**Minimum direct gaps in a set of crystals of space group I4/mcm**

For 6 crystals of space group I4/mcm, I calculated minimum direct gaps with PW91 in GPAW, and the table collects them. All calculations start from structures already relaxed with PBE. Mean atomic masses are taken from the formulas rather than calculated.

```
crystal,mean atomic mass (u),minimum direct gap (eV)
AgAuF4,63.47,1.135
NaGaSe2,62.66,1.681
SrTiO3,36.70,1.913
NaAuF4,49.33,2.055
KAuF4,52.01,2.340
CaZrO3,35.86,3.745
```

There is a tendency for minimum direct gap and mean atomic mass to move in opposite directions: where the minimum direct gap is larger, the mean atomic mass is usually lower. KAuF4 goes against this: its minimum direct gap is larger than that of SrTiO3 (2.340 eV against 1.913 eV), yet its mean atomic mass is higher, 52.01 u against 36.70 u. For AgAuF4 the minimum direct gap is 1.135 eV, the smallest in the set, whereas CaZrO3 reaches 3.745 eV, the largest.